The table below lists ionisation energy, minimum direct gap and electron affinity for 10 films with (001) faces. These are calculated values, obtained with PBE+D3 using CP2K. The atomic positions and cell shapes were taken from a prior PBEsol relaxation.

```
crystal        crystal structure    film  ionisation energy (eV)  minimum direct gap (eV)  electron affinity (eV)
Mg2ZnO3(001)                Immm  17.9 Å                     4.2                    1.381                     2.8
Na3PS4(001)                I-43m  10.4 Å                     5.8                    2.485                     3.4
Al2O3(001)                  C2/m  10.9 Å                     6.7                    2.697                     4.0
Mg5Zn2O7(001)               C2/m  13.2 Å                     4.4                    2.674                     2.4
Hg2P3Cl(001)                C2/c  11.2 Å                     5.1                    0.420                     4.8
LiAlO2(001)             P4_12_12   6.3 Å                     6.5                    3.893                     2.6
LaGaO3(001)                 Pnma   8.3 Å                     6.0                    2.676                     3.3
MgSiO3(001)                 C2/c   4.9 Å                     5.8                    3.346                     2.5
KCl(001)               rock salt  15.6 Å                     6.3                    5.107                     1.2
BaCl2(001)                  Pnma  18.7 Å                     6.6                    5.118                     1.5
```

- The ionisation energy is highest for Al2O3(001), with 6.7 eV, and lowest for Mg2ZnO3(001), with 4.2 eV.
- If you compare ionisation energies and minimum direct gaps, the crystals with the higher ionisation energies mostly also have the larger minimum direct gaps.
- The trend does not hold everywhere. Al2O3(001) has a higher ionisation energy than KCl(001) (6.7 eV vs. 6.3 eV), and still its minimum direct gap (2.697 eV) is smaller than that of KCl(001) (5.107 eV).
- The mean ionisation energy is 4.8 eV for the 3 crystals that contain magnesium and 6.1 eV for all the others.